GPAW was used to calculate the maximum atomic spin moment and change in volume per atom of 10 point defects in crystals that contain cobalt with PBEsol, and the results were entered in the table.

| crystal | crystal structure | defect | max. spin moment of an atom (μB) | change in volume (%) |
|---|---|---|---|---|
| Co3Cu | P-6m2 | 16.7% Ni | 1.64 | 0.092 |
| Al4Co3Ir | P4/mmm | 16.7% Mn | 0.67 | 0.671 |
| Nb2Co7Mo4 | R3m | 25% Fe | 1.93 | −2.221 |
| Al2CoO4 | spinel | Mn-doped, cell of 28 atoms | 4.21 | 0.946 |
| AlCo | NiAs type | 25% In | 0.75 | 7.461 |
| NbCo2 | cubic Laves | Hf-doped, cell of 24 atoms | 0.19 | 0.842 |
| Co3NiSi4 | P4/mmm | Fe-doped, cell of 32 atoms | 0.91 | 0.086 |
| Zn2Co3 | P3m1 | 16.7% Al | 1.68 | 4.058 |
| Co7Rh3 | P3m1 | 14.3% Fe | 2.48 | 0.856 |
| Co2Ge | Pnma | 25% As | 0.56 | 0.314 |

The change in volume per atom of a crystal here gave no useful indication of its maximum atomic spin moment. Of the crystals listed, AlCo with 25% In had the largest change in volume per atom, 7.461 %, and Nb2Co7Mo4 with 25% Fe had the smallest change in volume per atom, −2.221 %. Although the change in volume per atom of Hf-doped NbCo2 (0.842 %) was close to that of Co7Rh3 with 14.3% Fe (0.856 %), the maximum atomic spin moment differed markedly between them, 0.19 μB against 2.48 μB. The 3 crystals that contain aluminium had a mean change in volume per atom of 3.026 %, the others a mean of 0.575 %.